## Calculated change in volume per atom and distance to the site's neighbours of point defects in crystals that contain rhodium

The table lists the change in volume per atom and distance to the site's neighbours of 19 point defects in crystals that contain rhodium, calculated with PET-MAD-S 1.6 in UPET.

```
crystal     crystal structure                                          defect  change in volume (%)  mean distance to neighbours (Å)
Al4CuRh                  I422                      Cd-doped, cell of 24 atoms                  1.75                             3.04
RhSb3                    Im-3                                        8.33% Pb                  1.07                             2.84
ThAlRh                  P-62m                      Pt-doped, cell of 27 atoms                  0.32                             2.79
PtRhRu2                  Pmm2                                        6.25% Au                  0.90                             2.76
Rh3Te2                   Cmcm                                        12.5% Br                  0.25                             2.74
Rh                        fcc                      Zr-doped, cell of 27 atoms                  1.36                             2.71
RhRu5                    Pmm2                                          25% Ag                  0.72                             2.71
RhRu4                P6_3/mmc                                        16.7% Pt                  0.40                             2.71
Li2Ga4PtRh               R-3m  25% Pd, +2% biaxial strain in the (0001) plane                  0.21                             2.70
Al5Rh4Ir                 P4/m                      Sn-doped, cell of 30 atoms                  1.81                             2.64
Al2Cu2Rh                  R3m                                        7.14% Si                 -0.33                             2.63
AlRh                CsCl type                                          25% Pt                  2.41                             2.60
Al2RhRu                P4/mmm                      Cu-doped, cell of 32 atoms                 -0.29                             2.60
Rh2As            antifluorite                                        12.5% Sb                  2.12                             2.57
RhSi                    P2_13                      As-doped, cell of 32 atoms                  1.08                             2.54
ThRhSi3                  I4mm                      Al-doped, cell of 25 atoms                  0.61                             2.52
Rh3Sn2S2                 R-3m                                        16.7% Fe                 -2.39                             2.17
RhIr3O8                  Cmmm                      Bi-doped, cell of 24 atoms                  4.47                             2.12
PtRhO4                   Cmmm                      Bi-doped, cell of 24 atoms                  4.31                             2.10
```

Comparing the distance to the site's neighbours with the change in volume per atom, no clear pattern appears in these data. With 3.04 Å, the distance to the site's neighbours of Cd-doped Al4CuRh is the largest in the table. The distance to the site's neighbours of Bi-doped PtRhO4, 2.10 Å, is the smallest.